The table lists 9 sheets that contain oxygen. For each one it gives the electron affinity and band gap. All values were calculated with optB88-vdW in CP2K.

```
crystal          form  electron affinity (eV)  band gap (eV)
HfSnO3   single layer                    1.91          3.704
CdH2O2   single layer                    2.15          2.537
HfGeO3   single layer                    2.57          3.267
LiH2NO3      2 layers                    3.32          2.586
ZrO2     single layer                    3.68          4.421
Ti2CO2       3 layers                    5.98          0.972
MoO2     single layer                    6.28          0.909
MoO3     single layer                    7.04          1.697
PbO2     single layer                    7.45          1.147
```

As a rule, the electron affinity goes down as the band gap goes up. It is a tendency, not a law. ZrO2 and CdH2O2 go against the trend. The band gap is 4.421 eV for ZrO2 and 2.537 eV for CdH2O2. But the electron affinity is 3.68 eV for ZrO2 and 2.15 eV for CdH2O2, so it is larger for ZrO2. ZrO2 has the largest band gap in the table, at 4.421 eV. MoO2 has the smallest, at 0.909 eV.